### Calculated band gap and effective electron mass for crystals of four elements

Using GPAW with PBE, the band gap and effective electron mass of 13 crystals of four elements were calculated, and they are listed in the following table.

| crystal | structure | band gap (eV) | electron mass (mₑ) |
|---|---|---|---|
| CsRbMg2Br6 | P-6m2 | 3.9 | 0.323 |
| CsAsH2O4 | P2_1/m | 3.8 | 0.555 |
| BaSrHf2O6 | P4/nbm | 3.8 | 0.553 |
| Si2SnCO8 | P3 | 2.6 | 0.822 |
| Sr3HfTi2O9 | P-3m1 | 2.2 | 0.649 |
| MgZnSnO4 | Pmma | 1.1 | 0.240 |
| CaCdAsBr | Pmm2 | 1.1 | 0.251 |
| SrSn2PbO6 | P4/mmm | 1.1 | 0.217 |
| Li4Zn4AsP3 | P-43m | 1.1 | 0.246 |
| Ti3Pt3SiGe2 | C222 | 0.9 | 0.581 |
| CsRb2Sn3Br9 | P-3m1 | 0.6 | 0.130 |
| MgCd2HgTe4 | Cm | 0.6 | 0.064 |
| Na2Bi2Te3Se | Imm2 | 0.4 | 0.092 |

Crystals with a larger effective electron mass mostly have a larger band gap as well. The tendency does not hold for Sr3HfTi2O9 and CsRbMg2Br6. Although the effective electron mass of Sr3HfTi2O9 is larger (0.649 mₑ against 0.323 mₑ), its band gap is smaller (2.2 eV against 3.9 eV).

Taking the 6 crystals that contain oxygen separately, their mean effective electron mass is 0.506 mₑ, compared with 0.241 mₑ for the remaining crystals. The effective electron mass ranges from 0.064 mₑ for MgCd2HgTe4 to 0.822 mₑ for Si2SnCO8.